Calculated longitudinal speed of sound, Poisson's ratio, volume per atom and transverse speed of sound of crystals of space group P-43m

The 12 crystals of space group P-43m in the table are listed with their longitudinal speed of sound, Poisson's ratio, volume per atom and transverse speed of sound. These were obtained from calculations with Stillinger-Weber in LAMMPS.

```json
[
  {"crystal": "Hg4TeS3", "longitudinal speed of sound (km/s)": 3.35, "Poisson's ratio": 0.35, "volume per atom (Å³)": 27.1, "transverse speed of sound (km/s)": 1.623},
  {"crystal": "Hg4Te3Se", "longitudinal speed of sound (km/s)": 2.82, "Poisson's ratio": 0.35, "volume per atom (Å³)": 32.2, "transverse speed of sound (km/s)": 1.368},
  {"crystal": "ZnHg3Te4", "longitudinal speed of sound (km/s)": 2.95, "Poisson's ratio": 0.34, "volume per atom (Å³)": 32.3, "transverse speed of sound (km/s)": 1.446},
  {"crystal": "Hg4SeS3", "longitudinal speed of sound (km/s)": 3.46, "Poisson's ratio": 0.34, "volume per atom (Å³)": 25.8, "transverse speed of sound (km/s)": 1.700},
  {"crystal": "Hg4Se3S", "longitudinal speed of sound (km/s)": 3.17, "Poisson's ratio": 0.34, "volume per atom (Å³)": 27.4, "transverse speed of sound (km/s)": 1.568},
  {"crystal": "ZnHg3Se4", "longitudinal speed of sound (km/s)": 3.31, "Poisson's ratio": 0.33, "volume per atom (Å³)": 26.7, "transverse speed of sound (km/s)": 1.662},
  {"crystal": "CdHg3S4", "longitudinal speed of sound (km/s)": 3.86, "Poisson's ratio": 0.31, "volume per atom (Å³)": 25.1, "transverse speed of sound (km/s)": 2.008},
  {"crystal": "Zn4TeSe3", "longitudinal speed of sound (km/s)": 4.66, "Poisson's ratio": 0.30, "volume per atom (Å³)": 24.3, "transverse speed of sound (km/s)": 2.479},
  {"crystal": "Cd3HgSe4", "longitudinal speed of sound (km/s)": 3.76, "Poisson's ratio": 0.28, "volume per atom (Å³)": 27.8, "transverse speed of sound (km/s)": 2.088},
  {"crystal": "ZnCd3Se4", "longitudinal speed of sound (km/s)": 4.20, "Poisson's ratio": 0.27, "volume per atom (Å³)": 26.4, "transverse speed of sound (km/s)": 2.366},
  {"crystal": "Cd4TeS3", "longitudinal speed of sound (km/s)": 4.41, "Poisson's ratio": 0.25, "volume per atom (Å³)": 27.0, "transverse speed of sound (km/s)": 2.548},
  {"crystal": "Cd4SeS3", "longitudinal speed of sound (km/s)": 4.67, "Poisson's ratio": 0.23, "volume per atom (Å³)": 25.5, "transverse speed of sound (km/s)": 2.758}
]
```

The largest volume per atom belongs to ZnHg3Te4 (32.3 Å³), the smallest volume per atom to Zn4TeSe3 (24.3 Å³). Crystals with a larger volume per atom mostly have a lower longitudinal speed of sound. Cd3HgSe4 and ZnHg3Se4 run against this tendency. Cd3HgSe4 has the larger volume per atom, 27.8 Å³ against 26.7 Å³, but its longitudinal speed of sound, 3.76 km/s, is higher than the 3.31 km/s of ZnHg3Se4. Likewise, Cd4TeS3 has a larger volume per atom than Hg4SeS3 (27.0 Å³ vs. 25.8 Å³) and nevertheless a higher longitudinal speed of sound (4.41 km/s vs. 3.46 km/s). The volume per atom is almost equal for Hg4SeS3 and Cd4SeS3, at 25.8 Å³ and 25.5 Å³. Their longitudinal speed of sound differs clearly: 3.46 km/s against 4.67 km/s.